# Density of states near the Fermi level and density for a set of crystals of two elements

Here are 12 crystals of two elements with their density of states near the Fermi level and density. None of these numbers were measured. They come from r2SCAN+D3(BJ) calculations run in the unnamed code.

```
crystal,DOS within 0.2 eV of the Fermi level (states/eV per atom),density (g/cm³)
KC3 (I4/mcm),2.3,1.108
KN3 (I4/mcm),1.8,1.209
TaNb (Cmmm),1.3,12.806
CuIr (C2/m),1.2,15.755
VS2 (CdI2 type),0.7,3.780
IrO2 (I4_1/amd),0.6,10.364
PdSe2 (Pnnm),0.5,7.158
VSi2 (P6_422),0.5,4.835
TaS2 (CdI2 type),0.5,7.015
Zn2Al7 (P-31m),0.3,3.828
Al5Mo (R32),0.2,4.289
SiC (NiAs type),0.1,4.061
```

The density of states near the Fermi level and the density show no clear link in this table. CuIr has the highest density in the table, at 15.755 g/cm³. KC3 has the lowest, at 1.108 g/cm³.